## Formation energy and density of states near the Fermi level across crystals that contain molybdenum

The 13 crystals that contain molybdenum in the table below are compared by their formation energy and density of states near the Fermi level. Every entry is a calculated value, obtained with r2SCAN+rVV10 as implemented in VASP 6.6.1.

| crystal | formation energy (eV/atom) | DOS within 0.2 eV of the Fermi level (states/eV per atom) |
|---|---|---|
| TlMo2BiO6 (Pmm2) | -1.67 | 0.3 |
| TiMoN2 (P-3m1) | -1.21 | 0.3 |
| HfMoN2 (P-3m1) | -1.09 | 0.3 |
| TiMo2S6 (P-31m) | -1.02 | 0.5 |
| TiMo2Se4S2 (P-3m1) | -0.86 | 0.4 |
| HfMoTe2Se2 (P3m1) | -0.71 | 0.3 |
| HfMoTe2S2 (P-6m2) | -0.70 | 0.5 |
| Ta2ReMoP4 (Pmm2) | -0.70 | 0.5 |
| MoSnSe4 (P-6m2) | -0.35 | 0.2 |
| TaMoTe4 (P2/m) | -0.25 | 0.5 |
| PtMoTe2Se2 (Pm) | -0.24 | 0.6 |
| AgPt2IrMo4 (Pmm2) | -0.11 | 0.6 |
| MoSnTe4 (P2/m) | -0.10 | 0.6 |

- Crystals with a higher density of states near the Fermi level tend, on the whole, to have a higher formation energy as well.
- The trend fails for TiMo2S6 against MoSnSe4: TiMo2S6 leads in density of states near the Fermi level (0.5 states/eV per atom against 0.2 states/eV per atom), but its formation energy is lower (-1.02 eV/atom against -0.35 eV/atom).
- Among these crystals, MoSnTe4 has the highest formation energy, at -0.10 eV/atom, and TlMo2BiO6 the lowest, at -1.67 eV/atom.